Transverse speed of sound and volume per atom across a set of crystals of space group Pa-3

The table summarizes PBE results from CP2K for the transverse speed of sound and volume per atom of 6 crystals of space group Pa-3.

| crystal | transverse speed of sound (km/s) | volume per atom (Å³) |
|---|---|---|
| SrTe2 | 1.4 | 41.32 |
| MgTe2 | 2.1 | 30.90 |
| PdAs2 | 2.6 | 18.91 |
| PtAs2 | 2.8 | 18.65 |
| PtP2 | 3.7 | 15.89 |
| SnO2 | 3.7 | 11.79 |

The largest volume per atom in the table belongs to SrTe2 (41.32 Å³), and the smallest to SnO2 (11.79 Å³). Broadly, crystals with a larger volume per atom tend to have a lower transverse speed of sound.